Minimum direct gap, surface energy and ionisation energy in films that contain fluorine

The table below lists the minimum direct gap, surface energy and ionisation energy of 13 films that contain fluorine, all of which I calculated with PBEsol in VASP.

| crystal | crystal structure | film | minimum direct gap (eV) | surface energy (J/m²) | ionisation energy (eV) |
|---|---|---|---|---|---|
| SrF2(001) | Pnma | 3.7 Å | 7.1 | 0.4 | 8.6 |
| K2SiF6(110) | Fm-3m | 11.5 Å | 7.0 | 0.2 | 8.3 |
| LuF3(10-10) | P-3m1 | 10.1 Å | 6.3 | 0.4 | 8.6 |
| AlF3(10-10) | R-3c | 7.1 Å | 6.0 | 1.0 | 9.8 |
| NaAsF6(001) | Fm-3m | 12.1 Å | 5.1 | 0.1 | 9.7 |
| BaZnF4(010) | Cmc2_1 | 21.8 Å | 4.6 | 0.3 | 7.2 |
| PbF2(111) | fluorite | 6.8 Å | 4.6 | 0.2 | 6.5 |
| CsBrF6(11-20) | R-3 | 4.0 Å | 3.7 | 0.1 | 8.1 |
| MgCdF4(100) | Cmmm | 10.4 Å | 3.2 | 0.6 | 8.1 |
| InF3(11-20) | R-3c | 13.5 Å | 2.8 | 0.7 | 9.6 |
| Cs2IF(100) | P4/mbm | 13.1 Å | 2.7 | 0.1 | 3.5 |
| LaVN2F2(110) | Imma | 10.7 Å | 1.5 | 0.6 | 5.5 |
| Sc3C2F(11-20) | P-3m1 | 6.6 Å | 0.8 | 2.1 | 3.3 |

I see a general tendency for the minimum direct gap to be larger in crystals whose ionisation energy is higher. InF3(11-20) has a higher ionisation energy than BaZnF4(010) (9.6 eV against 7.2 eV), yet its minimum direct gap is smaller: 2.8 eV against 4.6 eV. The minimum direct gap ranges from 0.8 eV for Sc3C2F(11-20) to 7.1 eV for SrF2(001).